# Calculated estimated Vickers hardness and Debye temperature for crystals of four elements

For 11 crystals of four elements, the estimated Vickers hardness and Debye temperature given below were calculated with PET-OMat-S using UPET 0.3.1.

| crystal | structure | estimated Vickers hardness (GPa) | elastic Debye temperature (K) |
|---|---|---|---|
| Ga5InSb5As | Cm | 4.0 | 238.03 |
| AlInSbAs | Pmm2 | 4.0 | 251.85 |
| In4SbP2N | Pmm2 | 4.1 | 255.34 |
| AlIn4As4P | Imm2 | 4.3 | 265.22 |
| Ga2In3As2P3 | R3m | 4.9 | 295.06 |
| AlIn4P2N3 | R3m | 4.8 | 309.99 |
| Al4In2P5N | Cm | 5.4 | 394.96 |
| GaB2PN2 | P3m1 | 8.1 | 556.42 |
| AlB3As2P2 | Cm | 12.3 | 620.21 |
| SiGe4SnN8 | R3m | 23.2 | 747.07 |
| GaB2PN2 | I-4m2 | 22.9 | 915.46 |

A mean estimated Vickers hardness of 4.5 GPa holds for the 7 crystals that contain indium, against 16.6 GPa for the rest. A higher estimated Vickers hardness tends to go with a higher Debye temperature in this table. For Ga2In3As2P3 and AlIn4P2N3, the estimated Vickers hardness is 4.9 GPa and 4.8 GPa, and the Debye temperature is 295.06 K and 309.99 K. Here the crystal with the higher estimated Vickers hardness has the lower Debye temperature, against the tendency. Some of the crystals here exist only on paper. Calculations of this type do not decide whether they can be made.